Here are minimum direct gap, effective electron mass and mean nearest-neighbour distance for 11 crystals of four elements. None of these are measured. They were calculated with revPBE in GPAW.

<table>
<tr><th>crystal</th><th>structure</th><th>minimum direct gap (eV)</th><th>electron mass (mₑ)</th><th>mean nearest-neighbour distance (Å)</th></tr>
<tr><td>AlGaInP3</td><td>Imm2</td><td>1.34</td><td>0.12</td><td>2.4412</td></tr>
<tr><td>MgPb2SeS2</td><td>Immm</td><td>1.43</td><td>0.24</td><td>2.8499</td></tr>
<tr><td>HfAl2PbO6</td><td>P4/mmm</td><td>2.97</td><td>0.51</td><td>2.0149</td></tr>
<tr><td>ScAl2GaO6</td><td>R3</td><td>4.07</td><td>0.42</td><td>1.9347</td></tr>
<tr><td>YSc2InN4</td><td>P4mm</td><td>0.51</td><td>0.29</td><td>2.2529</td></tr>
<tr><td>BaHfAl2O6</td><td>P4/mmm</td><td>2.52</td><td>0.58</td><td>2.0272</td></tr>
<tr><td>Li2TaPO6</td><td>R3</td><td>3.78</td><td>1.10</td><td>1.8243</td></tr>
<tr><td>MgPbTeSe</td><td>R3m</td><td>0.99</td><td>0.23</td><td>2.9739</td></tr>
<tr><td>Sr2TiPbO6</td><td>Fm-3m</td><td>1.70</td><td>0.38</td><td>2.1822</td></tr>
<tr><td>LaLuAl2O6</td><td>R32</td><td>4.92</td><td>1.99</td><td>2.0124</td></tr>
<tr><td>MgZn2SeS2</td><td>P3m1</td><td>1.63</td><td>0.17</td><td>2.4270</td></tr>
</table>

The minimum direct gap ranges from 0.51 eV for YSc2InN4 to 4.92 eV for LaLuAl2O6. Sort the crystals by minimum direct gap. The mean nearest-neighbour distance then mostly falls along the list. So a larger minimum direct gap tends to go with a smaller mean nearest-neighbour distance. The tendency does not hold for MgPb2SeS2 and YSc2InN4. The minimum direct gap is 1.43 eV for MgPb2SeS2 and 0.51 eV for YSc2InN4. The mean nearest-neighbour distance is 2.8499 Å for MgPb2SeS2 and 2.2529 Å for YSc2InN4, so larger for MgPb2SeS2. A further exception is LaLuAl2O6 compared with Li2TaPO6. LaLuAl2O6 has a larger minimum direct gap (4.92 eV vs. 3.78 eV), but its mean nearest-neighbour distance is larger (2.0124 Å vs. 1.8243 Å). Group the crystals. 6 of them contain oxygen, with a mean minimum direct gap of 3.33 eV. The others give a mean of 1.18 eV.